# Formation energy, mean nearest-neighbour distance and lattice parameter c for a set of crystals of space group P-62m that contain iridium

The table lists the formation energy, mean nearest-neighbour distance and lattice parameter c of 7 crystals of space group P-62m that contain iridium. All values were calculated with r2SCAN in the unnamed code.

```
crystal  formation energy (eV/atom)  mean nearest-neighbour distance (Å)  c (Å)
HfIrSi                        −1.13                               2.5581   3.95
ThZnIr                        −0.80                               2.7939   3.99
ThGaIr                        −0.99                               2.8026   4.09
ThAlIr                        −1.03                               2.8058   4.16
ThInIr                        −0.87                               2.9034   4.04
LaCdIr                        −0.58                               2.9169   4.15
ThIrPb                        −0.74                               2.9525   4.13
```

Where the formation energy was higher, the mean nearest-neighbour distance was mostly larger too. ThZnIr and ThAlIr did not fit this. The formation energy of ThZnIr was higher (−0.80 eV/atom against −1.03 eV/atom), but its mean nearest-neighbour distance, 2.7939 Å, was smaller than the 2.8058 Å of ThAlIr. The largest mean nearest-neighbour distance in the table belonged to ThIrPb (2.9525 Å), the smallest to HfIrSi (2.5581 Å). The series ThAlIr 2.8058 Å, ThGaIr 2.8026 Å, ThInIr 2.9034 Å differed in only one element, taken from successive rows of one group, yet its mean nearest-neighbour distance followed no single direction.